Crystals of space group I4/mmm compared by net spin moments per atom

For 10 crystals of space group I4/mmm we calculated net spin moments per atom with HSEsol, using the unnamed plane-wave code, and collected the results in the table. Before these calculations, the structures were relaxed with PBEsol. The column for mean atomic mass is taken from the formula, not from the calculations.

| crystal | net moment per atom (μB) | mean atomic mass (u) |
|---|---|---|
| BaMn2Pb2 | 0.000 | 132.3 |
| K2MnF4 | 0.000 | 29.9 |
| K2CuF4 | 0.000 | 31.1 |
| BaMn2In2 | 0.000 | 95.4 |
| BaMn2Sn2 | 0.000 | 96.9 |
| NbRu2N3 | 0.155 | 56.2 |
| La2Co2Se2O3 | 0.667 | 66.8 |
| Nd2CuO4 | 0.786 | 59.4 |
| Sr2Fe2Se2OF2 | 0.889 | 55.4 |
| Ba2Mn3As2O2 | 1.084 | 69.0 |

Sorting the crystals by net spin moment per atom leaves the mean atomic masses without a clear trend.